### Table of bulk modulus and elastic constant C13 for crystals that contain iodine

This table lists the bulk modulus and elastic constant C13 of 6 crystals that contain iodine, calculated with rev-vdW-DF2 in Quantum ESPRESSO. Unlike the other columns, the mean atomic mass is simply worked out from each formula.

```
crystal,mean atomic mass (u),bulk modulus (GPa),C13 (GPa)
PI3 (P6_3),103,9.40,5.0
PbIBr (P3m1),138,14.11,9.4
SnIBr (P3m1),109,15.87,10.6
HgI2 (P4_2/nmc),151,13.93,10.9
AuI (P4_2/ncm),162,15.69,11.7
La2GeI2 (R-3m),121,24.25,12.1
```

- On the whole, a higher bulk modulus goes along with a higher elastic constant C13 in this table.
- PbIBr doesn't follow this tendency: its bulk modulus is higher than that of HgI2 (14.11 GPa against 13.93 GPa), yet its elastic constant C13 is lower (9.4 GPa against 10.9 GPa).
- La2GeI2 comes out on top for elastic constant C13 with 12.1 GPa, while PI3 sits at the bottom with 5.0 GPa.